**Calculated density, lattice parameter a and formation energy of crystals of space group P-4m2**

The table below lists the density, lattice parameter a and formation energy of 17 crystals of space group P-4m2, all calculated with r2SCAN+D3(BJ)-ATM in the unnamed plane-wave code.

```
crystal     density (g/cm³)  a (Å)  formation energy (eV/atom)
CdHg3Te4                7.3  4.637                       −0.26
Mg3CdTe4                4.3  4.572                       −0.91
InCuTe2                 6.0  4.395                       −0.34
In2SbP                  5.3  4.385                       −0.23
Zn3CdTe4                5.7  4.369                       −0.53
Hg2SeS                  7.8  4.263                       −0.25
In2AsP                  5.2  4.233                       −0.36
InCuSe2                 5.8  4.108                       −0.54
Mg2SeS                  2.7  4.089                       −1.58
CuInS2                  4.8  3.918                       −0.69
Zn2SeS                  4.8  3.894                       −0.92
Al3CuP2Se2              3.6  3.878                       −0.73
In2PN                   5.7  3.851                       −0.08
LaNbO4                  6.5  3.613                       −3.08
YNbO4                   6.0  3.564                       −3.25
LuNbO4                  8.3  3.541                       −3.25
ScNbO4                  5.3  3.486                       −3.26
```

A higher formation energy tends to go with a larger lattice parameter a in this table. One pair that breaks the pattern is In2PN and Mg3CdTe4. Although In2PN has a higher formation energy (−0.08 eV/atom, compared with −0.91 eV/atom for Mg3CdTe4), its lattice parameter a is smaller (3.851 Å, compared with 4.572 Å). No crystal in the table has a formation energy above that of In2PN, which comes to −0.08 eV/atom, and none falls below that of ScNbO4, at −3.26 eV/atom.